## The defect formation energy, maximum shift of a host atom and outward shift of the neighbours of magnesium vacancies in crystals that contain aluminium from calculation

The table below lists the defect formation energy, maximum shift of a host atom and outward shift of the neighbours of 6 magnesium vacancies in crystals that contain aluminium, all calculated with PBEsol in VASP.

```
crystal    crystal structure                        defect  defect formation energy (eV)  max. shift of a host atom (Å)  mean outward shift of neighbours (Å)
MgTiAl2O6              P-3m1  Mg vacancy, cell of 39 atoms                           9.5                          0.164                                   0.2
MgAl2O4                 Imma  Mg vacancy, cell of 27 atoms                           8.8                          0.091                                   0.1
MgAlInO4                Imma  Mg vacancy, cell of 27 atoms                           8.5                          0.232                                   0.1
MgAl2S4                 Pnma  Mg vacancy, cell of 27 atoms                           5.8                          0.183                                   0.0
MgAl3                   Cmmm  Mg vacancy, cell of 31 atoms                           0.9                          0.120                                  -0.1
MgAl2                  P-3m1  Mg vacancy, cell of 23 atoms                           0.8                          0.060                                   0.0
```

The Mg vacancy in MgTiAl2O6 stands out with the largest outward shift of the neighbours in the table (0.2 Å), while the smallest outward shift of the neighbours belongs to the Mg vacancy in MgAl3 (-0.1 Å). As a rule, though not without exceptions, the crystals whose defect formation energy is higher also have a larger outward shift of the neighbours. Not every pair follows this pattern. Compare the Mg vacancy in MgAl3 and the Mg vacancy in MgAl2: the Mg vacancy in MgAl3 has the higher defect formation energy, 0.9 eV to 0.8 eV, and still its outward shift of the neighbours, -0.1 Å, is smaller than the 0.0 Å of the Mg vacancy in MgAl2. It helps to split the table in two. Of the crystals, 3 contain oxygen, and their mean outward shift of the neighbours is 0.1 Å, whereas the other crystals have a mean of 0.0 Å.

All defects considered here are neutral, and their energies refer to atoms exchanged with the pure elements.